The following table gives the surface energy and mean nearest-neighbour distance of 8 films that contain lead, as calculated with PET-OMat-S in UPET.

```json
[
  {"crystal": "Si3Pb2C5(100)", "crystal structure": "C2", "film": "7.5 Å", "surface energy (J/m²)": 1.282, "mean nearest-neighbour distance (Å)": 1.8819},
  {"crystal": "SiGePbC(11-20)", "crystal structure": "P3m1", "film": "7.6 Å", "surface energy (J/m²)": 0.709, "mean nearest-neighbour distance (Å)": 2.0821},
  {"crystal": "Pb2O3(010)", "crystal structure": "P2_1/c", "film": "8.6 Å", "surface energy (J/m²)": 0.519, "mean nearest-neighbour distance (Å)": 2.1714},
  {"crystal": "Si5Pb(110)", "crystal structure": "C2/m", "film": "11.6 Å", "surface energy (J/m²)": 1.028, "mean nearest-neighbour distance (Å)": 2.4027},
  {"crystal": "Si2Ge3Pb(11-20)", "crystal structure": "P3m1", "film": "4.1 Å", "surface energy (J/m²)": 0.657, "mean nearest-neighbour distance (Å)": 2.4646},
  {"crystal": "SiGe2Pb(11-20)", "crystal structure": "P3m1", "film": "6.3 Å", "surface energy (J/m²)": 0.489, "mean nearest-neighbour distance (Å)": 2.5259},
  {"crystal": "PbS(001)", "crystal structure": "rock salt", "film": "12.0 Å", "surface energy (J/m²)": 0.131, "mean nearest-neighbour distance (Å)": 2.7418},
  {"crystal": "RhPb2(101)", "crystal structure": "I4/mcm", "film": "11.0 Å", "surface energy (J/m²)": 0.528, "mean nearest-neighbour distance (Å)": 2.8247}
]
```

The mean nearest-neighbour distance ranged from 1.8819 Å for Si3Pb2C5(100) to 2.8247 Å for RhPb2(101). A tendency was apparent for the surface energy to be lower in crystals whose mean nearest-neighbour distance was larger. An exception to this tendency was Si2Ge3Pb(11-20): its mean nearest-neighbour distance was larger than that of Pb2O3(010) (2.4646 Å against 2.1714 Å), yet its surface energy was higher (0.657 J/m² against 0.519 J/m²). Another exception involved RhPb2(101) and SiGe2Pb(11-20). Although RhPb2(101) had the larger mean nearest-neighbour distance, at 2.8247 Å against 2.5259 Å for SiGe2Pb(11-20), its surface energy of 0.528 J/m² was higher than the 0.489 J/m² found for SiGe2Pb(11-20).